The minimum direct gaps listed here for 8 crystals that contain bromine are calculated values. We obtained them with LDA in FLEUR. The atomic positions and cell shapes were taken from a prior relaxation with PBE+D3(BJ). The mean atomic mass is included for reference. It follows from the formula and involves no calculation of the crystal.

| crystal | structure | minimum direct gap (eV) | mean atomic mass (u) |
|---|---|---|---|
| SiPBr | Ima2 | 1.19 | 46 |
| CuBr | P6_3/mmc | 0.26 | 72 |
| SbBr3 | C2/m | 2.07 | 90 |
| CuBr | zinc blende | 0.31 | 72 |
| CuBr | wurtzite | 0.34 | 72 |
| AuBr | P4_2/ncm | 1.35 | 138 |
| HfBrN | Pmmn | 1.96 | 91 |
| SbSBr | Pnma | 1.68 | 78 |

As a rule, the minimum direct gap is larger where the mean atomic mass is higher. This is a tendency, not a strict law. Compare CuBr (P6_3/mmc) with SiPBr. Although CuBr (P6_3/mmc) has the higher mean atomic mass (72 u, against 46 u), its minimum direct gap of 0.26 eV is smaller than the 1.19 eV of SiPBr. Averaging the minimum direct gap over the 3 crystals that contain copper gives 0.30 eV. The same average over the other crystals gives 1.65 eV.